Results for crystals that contain tellurium: densities of states near the Fermi level

The densities of states near the Fermi level reported here for 7 crystals that contain tellurium are calculated values. They were obtained with GPAW, using PBE+D3. Structural relaxation was carried out with PBE+D3(BJ) before the calculations reported here. Mean atomic masses were obtained from the chemical formulas rather than from the calculations.

```
crystal    structure  mean atomic mass (u)  DOS within 0.2 eV of the Fermi level (states/eV per atom)
LaLuTe6         Amm2                 134.9                                                        0.2
GaTlTe2        P-6m2                 132.3                                                        0.1
GaHgTe2        P-6m2                 131.4                                                        0.2
In2Te3          R-3m                 122.5                                                        0.3
Ga2Te3          R-3m                 104.4                                                        0.3
Zn2Ga2Te5      P-3m1                 100.9                                                        0.4
Ga2TeSe           Cm                  86.5                                                        0.0
```

The density of states near the Fermi level is highest for Zn2Ga2Te5 (0.4 states/eV per atom) and lowest for Ga2TeSe (0.0 states/eV per atom). For the crystals in the table, the density of states near the Fermi level gives no clear indication of the mean atomic mass.